Each row of the table is one of 18 silicon vacancies in crystals that contain silicon, and the columns give the maximum shift of a host atom, defect formation energy and outward shift of the neighbours. All values come from calculations with PET-OMat-S, run in UPET.

\begin{tabular}{lrrrrr}
\hline
crystal & crystal structure & defect & max. shift of a host atom (Å) & defect formation energy (eV) & mean outward shift of neighbours (Å) \\
\hline
Si6Ge3Sn & R3m & Si vacancy (site 5 of 6), cell of 29 atoms & 2.09 & 2.08 & -0.55 \\
Si & Ia-3 & Si vacancy, cell of 31 atoms & 1.14 & 2.00 & -0.39 \\
SiGeO4 & I-4 & Si vacancy, cell of 29 atoms & 0.93 & 12.11 & -0.20 \\
Si5Ge & P3m1 & Si vacancy (site 4 of 10), cell of 47 atoms & 0.68 & 3.23 & 0.41 \\
Si3GePb3C5 & P3m1 & Si vacancy (site 3 of 3), cell of 35 atoms & 0.56 & 0.77 & 0.56 \\
Si2Ge & P3m1 & Si vacancy (site 3 of 8), cell of 47 atoms & 0.50 & 3.19 & -0.14 \\
TiCoSi2Ge2 & R3m & Si vacancy (10-fold site), cell of 23 atoms & 0.49 & 1.73 & -0.04 \\
Si3C & P3m1 & Si vacancy (next to 1 C), cell of 35 atoms & 0.48 & -0.04 & 0.13 \\
Si8Ge7C & C2 & Si vacancy (site 3 of 4), cell of 31 atoms & 0.48 & 2.38 & 0.46 \\
SiSnC2 & P3m1 & Si vacancy (site 1 of 3), cell of 35 atoms & 0.45 & 6.54 & 0.32 \\
SiGe & Amm2 & Si vacancy (next to 3 Ge and 1 Si), +1.5\% biaxial strain in the (10-10) plane, cell of 31 atoms & 0.32 & 2.71 & -0.10 \\
Si5GeN8 & R-3m & Si vacancy (6-fold site), cell of 27 atoms & 0.27 & 8.55 & 0.15 \\
ZrHfSi2O8 & I-4 & Si vacancy (site 2 of 2), cell of 59 atoms & 0.21 & 13.44 & 0.19 \\
ZrSiO4 & I4\_1/amd & Si vacancy, cell of 35 atoms & 0.11 & 14.61 & 0.08 \\
GdPdRuSi2 & I-4m2 & Si vacancy, cell of 24 atoms & 0.09 & 3.01 & 0.02 \\
Sc5Si3 & P6\_3/mcm & Si vacancy, cell of 31 atoms & 0.09 & 0.99 & 0.01 \\
NbWMoSi6 & Fmm2 & Si vacancy (next to 1 Mo, 3 Nb, 5 Si and 1 W), cell of 26 atoms & 0.08 & 2.54 & 0.01 \\
NbSi2 & I4/mmm & Si vacancy, cell of 26 atoms & 0.07 & 2.70 & 0.01 \\
\hline
\end{tabular}

The Si vacancy in Si6Ge3Sn has the largest maximum shift of a host atom in this set, 2.09 Å, while the Si vacancy in NbSi2 has the smallest, 0.07 Å. The outward shift of the neighbours does not follow the maximum shift of a host atom in any clear way here. For all defects, the charge is zero and the energy is based on exchanging atoms with the pure elements.